# Crystals that contain strontium and their calculated bulk modulus, formation energy, Poisson's ratio and transverse speed of sound

PBEsol calculations with VASP were performed for 9 crystals that contain strontium, and the resulting bulk modulus, formation energy, Poisson's ratio and transverse speed of sound are given in the table.

<table>
<tr><th>crystal</th><th>structure</th><th>bulk modulus (GPa)</th><th>formation energy (eV/atom)</th><th>Poisson's ratio</th><th>transverse speed of sound (km/s)</th></tr>
<tr><td>Sr2PbO3</td><td>Immm</td><td>76.4</td><td>-2.047</td><td>0.2674</td><td>2.47</td></tr>
<tr><td>Sr2ScTaO6</td><td>Amm2</td><td>156.5</td><td>-3.244</td><td>0.2892</td><td>3.51</td></tr>
<tr><td>SrAg2Si2</td><td>I4/mmm</td><td>84.1</td><td>-0.357</td><td>0.2626</td><td>2.79</td></tr>
<tr><td>Sr3SiS</td><td>Imma</td><td>34.5</td><td>-0.976</td><td>0.3191</td><td>2.09</td></tr>
<tr><td>SrLa3</td><td>Cu3Au type</td><td>23.3</td><td>0.138</td><td>0.2501</td><td>1.58</td></tr>
<tr><td>SrCa</td><td>Pmma</td><td>14.8</td><td>0.015</td><td>0.2602</td><td>1.92</td></tr>
<tr><td>BaSrBrN</td><td>P2/m</td><td>45.9</td><td>-1.372</td><td>0.2834</td><td>2.15</td></tr>
<tr><td>SrZr2PbO6</td><td>Cmmm</td><td>159.2</td><td>-2.978</td><td>0.2659</td><td>3.59</td></tr>
<tr><td>NaSrAs</td><td>half-Heusler</td><td>31.6</td><td>-0.836</td><td>0.2657</td><td>2.28</td></tr>
</table>

Among the crystals listed, SrLa3 exhibits the highest formation energy, at 0.138 eV/atom, while Sr2ScTaO6 exhibits the lowest, at -3.244 eV/atom. As a general tendency, crystals whose formation energy is higher have a lower bulk modulus. An exception is provided by SrAg2Si2 and Sr3SiS: SrAg2Si2 has the higher formation energy (-0.357 eV/atom against -0.976 eV/atom), yet its bulk modulus is higher (84.1 GPa against 34.5 GPa). The mean formation energy is -2.756 eV/atom for the 3 members that contain oxygen and -0.565 eV/atom for the remainder of the set. It is not shown by such calculations that all of these crystals can be produced, and several are known only from theory.